We calculated the mean nearest-neighbour distance, minimum direct gap, ionisation energy and electron affinity of 13 films that contain chlorine with PBEsol, using VASP 6.6.1, and collected the results in this table.

| crystal | crystal structure | film | mean nearest-neighbour distance (Å) | minimum direct gap (eV) | ionisation energy (eV) | electron affinity (eV) |
|---|---|---|---|---|---|---|
| Li3AgPCl(11-20) | R3m | 3.5 Å | 2.349 | 1.54 | 3.4 | 2.09 |
| Mg2AsCl(11-20) | R3m | 10.9 Å | 2.568 | 0.73 | 4.5 | 3.81 |
| AgCl(110) | rock salt | 15.4 Å | 2.660 | 0.84 | 5.5 | 4.70 |
| K3Na2Cl5(100) | Immm | 6.2 Å | 2.864 | 4.00 | 5.7 | 1.69 |
| Ge4Cl(111) | – | 13 Å, H-capped, Cl at the surface | 2.334 | 0.19 | 5.8 | 5.63 |
| K2SCl2O5(010) | – | 11 Å, S at the surface | 1.783 | 3.46 | 6.3 | 2.85 |
| Ba3ICl5(10-10) | – | 14 Å, I at the surface | 3.088 | 3.54 | 6.4 | 2.91 |
| InAuCl2(001) | – | 9 Å, Au at the surface | 2.415 | 3.00 | 6.4 | 3.80 |
| LiAgCl2(11-20) | R3m | 8.0 Å | 2.348 | 2.81 | 6.5 | 3.74 |
| NaCl(001) | rock salt | 11.2 Å | 2.779 | 5.03 | 6.7 | 1.68 |
| Li3ICl2(110) | I4/mmm | 5.5 Å | 2.493 | 5.18 | 6.7 | 1.62 |
| KClO3(010) | – | 11 Å, O at the surface | 1.739 | 5.15 | 6.8 | 1.64 |
| Na3Li2Cl5(001) | – | 14 Å, Li at the surface | 2.605 | 4.98 | 7.2 | 2.32 |

The largest minimum direct gap in the table belongs to Li3ICl2(110), at 5.18 eV, and the smallest minimum direct gap belongs to Ge4Cl(111), at 0.19 eV. In most cases, the crystals with a larger minimum direct gap show a smaller electron affinity. Ba3ICl5(10-10) doesn't follow this tendency: its minimum direct gap is larger than that of Li3AgPCl(11-20) (3.54 eV against 1.54 eV), yet its electron affinity is larger (2.91 eV against 2.09 eV). The 3 crystals that contain sodium have a mean minimum direct gap of 4.67 eV, the others one of 2.64 eV.